Calculated with PBEsol in VASP, the effective electron mass and minimum direct gap of 7 crystals of space group C2 are collected in the table below. No calculation is behind the mean atomic mass. It is fixed by the formula.

```
crystal     electron mass (mₑ)  minimum direct gap (eV)  mean atomic mass (u)
Zn6TeSe3S2               0.110                      1.3                  68.4
SnSeS                    0.333                      0.4                  76.6
HfSi2Ge3N8               0.345                      1.8                  40.3
Zr2SnO6                  0.919                      3.8                  44.1
Ge3SnO7                  0.963                      2.0                  40.8
ScAlSi2O7                1.503                      4.7                  21.8
YScSi2O7                 1.844                      4.9                  27.5
```

At the top of the minimum direct gap range sits YScSi2O7 with 4.9 eV. At the bottom is SnSeS with 0.4 eV. As a general tendency, a larger effective electron mass goes with a larger minimum direct gap in this table. Against the tendency, SnSeS shows a larger effective electron mass than Zn6TeSe3S2 (0.333 mₑ vs. 0.110 mₑ), while its minimum direct gap is smaller (0.4 eV vs. 1.3 eV). Averaged over the 4 crystals that contain oxygen, the minimum direct gap is 3.9 eV, against 1.2 eV for the rest.